This table contains 9 crystals that contain silicon. Their bulk modulus, Poisson's ratio, Young's modulus and effective hole mass were computed in the unnamed plane-wave code with rVV10. It should be kept in mind that the possibility of making all of these crystals is not shown by such calculations. Some of them exist only on paper.

```
crystal     structure  bulk modulus (GPa)  Poisson's ratio  Young's modulus (GPa)  hole mass (mₑ)
Cr2SiGeS6          R3                  43             0.27                  59.36            2.24
SiGe3S8         I-42m                  35             0.28                  46.01            1.18
Pd2SiGeS6          Cm                  30             0.31                  34.34            1.00
SiGeS4         I4_1/a                  36             0.28                  47.41            1.00
Si3GeS8         I-42m                  36             0.27                  49.88            0.98
Al4Si4TeS3         Pm                  38             0.26                  53.73            0.46
Si4Se7S          P3m1                  40             0.25                  60.42            0.41
Al4Si4Te3S         Pm                  34             0.25                  50.77            0.38
ScSiTe3         P-31m                  28             0.25                  41.68            0.32
```

The largest effective hole mass in the table is found for Cr2SiGeS6 (2.24 mₑ), the smallest for ScSiTe3 (0.32 mₑ). A tendency is seen for the Poisson's ratio to rise with the effective hole mass: a larger effective hole mass mostly goes with a higher Poisson's ratio. One exception is given by Cr2SiGeS6, whose effective hole mass (2.24 mₑ) is larger than that of Pd2SiGeS6 (1.00 mₑ) while its Poisson's ratio (0.27) is lower than that of Pd2SiGeS6 (0.31). The mean effective hole mass is 1.28 mₑ for the 5 crystals that contain germanium and 0.39 mₑ for all others.